# Density and mean nearest-neighbour distance for a set of crystals that contain phosphorus

For 9 crystals that contain phosphorus, the density and mean nearest-neighbour distance were calculated with PBE+D3(BJ), using VASP, and are collected in the table that follows. The mean atomic mass requires no calculation of the kind described above, since it is fixed by the formula.

| crystal | density (g/cm³) | mean atomic mass (u) | mean nearest-neighbour distance (Å) |
|---|---|---|---|
| BiSbPI (P3m1) | 7.03 | 122 | 2.9274 |
| PTeBr (P-6m2) | 5.57 | 79 | 2.8871 |
| SnP (rock salt) | 5.93 | 75 | 2.7576 |
| TaPBr (P-6m2) | 8.41 | 97 | 2.5851 |
| LiYZn6P5 (I4mm) | 4.75 | 49 | 2.5153 |
| InCuP2Se6 (P-31c) | 5.22 | 71 | 2.3137 |
| AlPS4 (P222) | 2.11 | 31 | 2.0975 |
| Al2B2AsPN2 (Pmm2) | 3.01 | 26 | 1.8360 |
| ZrP2H2O6 (P-3m1) | 2.99 | 23 | 1.5336 |

Of the crystals in the table, TaPBr has the highest density, at 8.41 g/cm³, and AlPS4 the lowest, at 2.11 g/cm³. In most cases, the crystals whose mean atomic mass is higher are also those whose density is higher. The tendency does not hold in every case. Compare BiSbPI and TaPBr: the former has the higher mean atomic mass (122 u against 97 u), but its density is lower (7.03 g/cm³ against 8.41 g/cm³). BiSbPI is the less dense of the two, although its atoms are heavier. The reason is that they take up more room: the volume per atom is 28.86 Å³ for BiSbPI against 19.20 Å³ for TaPBr. Since density is the mean atomic mass divided by the volume per atom, this accounts fully for the difference.